# A comparison of distance to the site's neighbours and change in volume per atom across cobalt-doped crystals

The following table lists 10 cobalt-doped crystals together with their distance to the site's neighbours and change in volume per atom, values that were obtained from EAM calculations carried out in LAMMPS 22 Jul 2025.

| crystal | crystal structure | defect | mean distance to neighbours (Å) | change in volume (%) |
|---|---|---|---|---|
| Ag | fcc | Co-doped, cell of 27 atoms | 2.8419 | -1.3 |
| Au | fcc | Co-doped, cell of 27 atoms | 2.8332 | -1.3 |
| TiPt3 | Cu3Au type | Co-doped, cell of 32 atoms | 2.7522 | -1.0 |
| Pt | fcc | Co-doped, cell of 27 atoms | 2.7319 | -1.1 |
| Pd | fcc | Co-doped, cell of 27 atoms | 2.7208 | -0.8 |
| CuAu | P4/mmm | Co-doped, cell of 32 atoms | 2.7189 | -0.3 |
| Al4CuPt3 | R3 | Co-doped, cell of 32 atoms | 2.5922 | -0.1 |
| Cu3Pt | Cu3Au type | Co-doped, cell of 32 atoms | 2.5271 | -0.4 |
| Ni | fcc | Co-doped, cell of 27 atoms | 2.4907 | 0.1 |
| Al2Pt | antifluorite | Co-doped, cell of 24 atoms | 2.4895 | -0.5 |

As a rough tendency, rather than a strict rule, the change in volume per atom is smaller for those crystals whose distance to the site's neighbours is larger. An exception can be seen in Co-doped Al4CuPt3 compared with Co-doped Al2Pt, since Co-doped Al4CuPt3 has a larger distance to the site's neighbours (2.5922 Å as opposed to 2.4895 Å) but a larger change in volume per atom (-0.1 % as opposed to -0.5 %). Co-doped Ni and Co-doped Al2Pt share almost the same distance to the site's neighbours (2.4907 Å as against 2.4895 Å), and yet the change in volume per atom of Co-doped Ni, 0.1 %, stands clearly apart from the -0.5 % of Co-doped Al2Pt. The 3 crystals that contain copper have a mean change in volume per atom of -0.3 %, while the remaining ones have a mean of -0.8 %.